Calculations with PET-OMat-S in UPET gave the bulk modulus, mean nearest-neighbour distance and elastic constant C44 shown here. The table contains 11 crystals of space group Im-3m.

```
crystal    bulk modulus (GPa)  mean nearest-neighbour distance (Å)  C44 (GPa)
Y3ScAu4                    86                                3.081      32.50
ScZn3Ag4                   77                                2.828      34.25
Y3Mg4Sc                    42                                3.249      41.70
HfGa4                      48                                2.701      43.77
Zr4Ni7Ge6                 154                                2.544      65.65
Ti4Ir7Ge6                 195                                2.596      78.47
Al3Ni4Sn                  149                                2.565      92.44
Zr4Ir7Ge6                 194                                2.650      97.58
TiAl3Co4                  172                                2.498     112.71
MnFe4Co3                  195                                2.451     119.22
Al4Co3Rh                  176                                2.509     128.92
```

As a rule, a higher bulk modulus comes with a higher elastic constant C44. The trend is clear but not strict. Against the trend, the elastic constant C44 of Ti4Ir7Ge6 is lower than that of TiAl3Co4, at 78.47 GPa against 112.71 GPa. This holds although the bulk modulus of Ti4Ir7Ge6 is higher, at 195 GPa against 172 GPa. For the 3 crystals that contain scandium, the bulk modulus averages 68 GPa. For all others it averages 160 GPa.